The following table contains minimum optical phonon frequency, maximum zone-centre phonon frequency without LO shift and volume per atom for 18 crystals of space group P4/mmm that contain gallium. The values were calculated with UPET 0.3.1 at the PET-MAD-S 1.6 level.

```
crystal     min. optical phonon at Γ (cm⁻¹)  max. phonon at Γ, no LO shift (cm⁻¹)  volume per atom (Å³)
GaInB2N4                             -705.1                                859.79                 9.243
Sc3GaN4                                10.4                                685.38                10.888
GaH2F                                 131.1                               1716.67                11.294
AlGaCo2                               196.5                                387.35                11.354
Sr2VGaO6                             -339.2                                729.71                11.491
VGaPb2O6                             -408.4                                692.71                11.707
Y2Sc5GaN8                            -157.3                                642.12                12.043
Y2GaInN4                             -230.5                                696.66                13.183
GaCu                                  127.0                                185.18                13.402
TiGa                                  197.2                                269.01                15.484
Li5GaTeN2                              84.5                                826.51                15.989
ZnGa                                   66.8                                122.65                16.625
YGa5Co                                 83.8                                248.71                16.945
Sc2AlGaP4                             -55.8                                339.63                18.137
Sc2AlGaAs4                            -40.3                                247.95                19.956
GaInSe2                               -38.5                                156.77                23.043
GaTlAs2                               -29.0                                271.30                23.185
Cs2LiGaI6                            -100.2                                209.19                39.930
```

Of all entries, the volume per atom is largest for Cs2LiGaI6 (39.930 Å³) and smallest for GaInB2N4 (9.243 Å³). Where the volume per atom is larger, the maximum zone-centre phonon frequency without LO shift is, as a rule, lower. This tendency is not followed by Li5GaTeN2 and AlGaCo2. Although Li5GaTeN2 has the larger volume per atom (15.989 Å³ against 11.354 Å³), its maximum zone-centre phonon frequency without LO shift is higher (826.51 cm⁻¹ against 387.35 cm⁻¹). A close match in the volume per atom is found between GaH2F and AlGaCo2 (11.294 Å³ and 11.354 Å³). Their maximum zone-centre phonon frequencies without LO shift, 1716.67 cm⁻¹ and 387.35 cm⁻¹, are clearly apart. The phonon frequencies are tabulated with imaginary values given a negative sign. Any such value is to be read as a sign that the structure cannot remain stable in this form.